**Summary of net spin moments per atom for crystals that contain cobalt**

The following table contains calculated values of the net spin moments per atom for 11 crystals that contain cobalt. The calculations were performed in FLEUR MaX-R8.1 with PBE. The crystal structures used here had previously been relaxed with PBEsol. Unlike the other columns, the mean atomic mass derives from the chemical formula alone.

```
crystal     structure  mean atomic mass (u)  net moment per atom (μB)
FeCoNiPt         P2/m                  92.1                      1.36
Co3Rh3Ru2        P3m1                  86.0                      0.75
CoNi2Cu2Pt       P3m1                  83.1                      0.47
Fe2Co3Ag3        P4mm                  76.5                      1.29
Co2Ni3Ru3       P-4m2                  74.6                      0.47
MnCo3          P4/mmm                  57.9                      2.05
Co4SiGe        Pmc2_1                  56.1                      0.22
Ti4Fe3Co        Im-3m                  52.2                      0.10
MnCoS           P-43m                  48.6                      1.17
Mn2FeCo3P3       Amm2                  48.4                      0.89
FeCoB            Fmmm                  41.9                      0.92
```

Of the crystals in the table, MnCo3 has the largest net spin moment per atom, at 2.05 μB, and Ti4Fe3Co has the smallest, at 0.10 μB. From these data, no systematic connection between mean atomic mass and net spin moment per atom can be identified. For the 3 crystals in the table that contain manganese, the mean net spin moment per atom amounts to 1.37 μB. The remaining crystals average 0.70 μB.